Films with (110) faces: work function and density of states near the Fermi level

We calculated the work function and density of states near the Fermi level of 8 films with (110) faces with PBE, using CP2K 2026.2, and the results are listed below. The geometries come from an earlier relaxation with LDA.

| crystal | crystal structure | film | work function (eV) | DOS within 0.2 eV of the Fermi level (states/eV per atom) |
|---|---|---|---|---|
| MnIr(110) | P4/mmm | 3.7 Å | 4.970 | 1.454 |
| HfTi2(110) | C2/m | 8.6 Å | 3.376 | 1.326 |
| MoSiGe(110) | I4mm | 6.8 Å | 4.324 | 0.679 |
| TiTaSi4(110) | F222 | 8.2 Å | 4.340 | 0.512 |
| LaAlGe(110) | I4_1md | 7.6 Å | 3.531 | 0.478 |
| TaNbWC3(110) | I4mm | 4.4 Å | 3.660 | 0.412 |
| AlIr(110) | CsCl type | 8.4 Å | 5.149 | 0.403 |
| MnZnS2(110) | – | 7 Å, Mn at the surface | 4.216 | 0.249 |

The work function ranges from 3.376 eV for HfTi2(110) up to 5.149 eV for AlIr(110). Sorting by density of states near the Fermi level does not bring any clear order into work function for this set.